The density of states near the Fermi level and maximum atomic spin moment of films with (11-20) faces

This section collects the density of states near the Fermi level and maximum atomic spin moment of 9 films with (11-20) faces. Every value was obtained from r2SCAN calculations carried out in the unnamed code. All structures entering these calculations had previously been relaxed with PBE.

```
crystal          crystal structure                    film  DOS within 0.2 eV of the Fermi level (states/eV per atom)  max. spin moment of an atom (μB)
CoPt(11-20)                      –  8 Å, Co at the surface                                                       0.95                             2.192
Co2Pt3Ir(11-20)                  –  8 Å, Ir at the surface                                                       0.93                             2.186
FeCo(11-20)                   R-3m                   8.9 Å                                                       0.90                             3.201
Co3Ge2(11-20)                P-6m2                   7.9 Å                                                       0.72                             1.710
CoAg(11-20)                   R-3m                   9.5 Å                                                       0.60                             2.065
TiWCN(11-20)                  P3m1                   4.4 Å                                                       0.55                             0.000
Ta3Mo2N5(11-20)                  –  7 Å, Mo at the surface                                                       0.34                             0.342
Ta3V2N5(11-20)                   –   7 Å, V at the surface                                                       0.17                             1.244
Ta5V2N7(11-20)                   –  10 Å, V at the surface                                                       0.17                             1.248
```

On the whole, the density of states near the Fermi level follows the maximum atomic spin moment, with crystals of larger maximum atomic spin moment mostly showing a higher density of states near the Fermi level. A counterexample is provided by Ta5V2N7(11-20), whose maximum atomic spin moment of 1.248 μB is larger than the 0.000 μB of TiWCN(11-20), while its density of states near the Fermi level of 0.17 states/eV per atom is lower than that of TiWCN(11-20), which is 0.55 states/eV per atom. The two ends of the range in maximum atomic spin moment are marked by FeCo(11-20), with 3.201 μB, and by TiWCN(11-20), with 0.000 μB.